Films that contain nitrogen: minimum direct gap and ionisation energy

Here we look at 12 films that contain nitrogen. For each one, PBEsol calculations in VASP 6.6.1 gave the minimum direct gap and ionisation energy shown in the table.

```
crystal               crystal structure                     film  minimum direct gap (eV)  ionisation energy (eV)
Y2Al4Ga3N9(010)                       –   14 Å, Y at the surface                     1.16                    2.95
Li3Mg4CuN4(101)                       –  12 Å, Cu at the surface                     1.14                    3.47
ScGaN2(010)                      Pmc2_1                   17.8 Å                     1.90                    3.89
Sc3InN4(100)                     I4/mmm                    9.0 Å                     1.23                    4.03
Al3In2B5N10(11-20)                    –   7 Å, In at the surface                     0.89                    4.12
AlN(110)                      rock salt                   21.5 Å                     1.28                    4.58
AlBN2(11-20)                        R3m                    4.3 Å                     0.99                    4.82
GaIn2N3(11-20)                     P3m1                    5.1 Å                     0.63                    5.15
InN(10-10)                            –  12 Å, In at the surface                     0.22                    5.20
Ga2AsN(010)                          Cm                    5.3 Å                     1.35                    5.37
Sc5Al5In10P4N16(010)                  –    8 Å, P at the surface                     1.19                    5.60
AlAsN2O(010)                         Cc                    8.7 Å                     2.13                    6.40
```

There is no clear tendency between minimum direct gap and ionisation energy among these crystals. Take the 5 crystals that contain indium. Their mean minimum direct gap is 0.83 eV, against 1.42 eV for the others.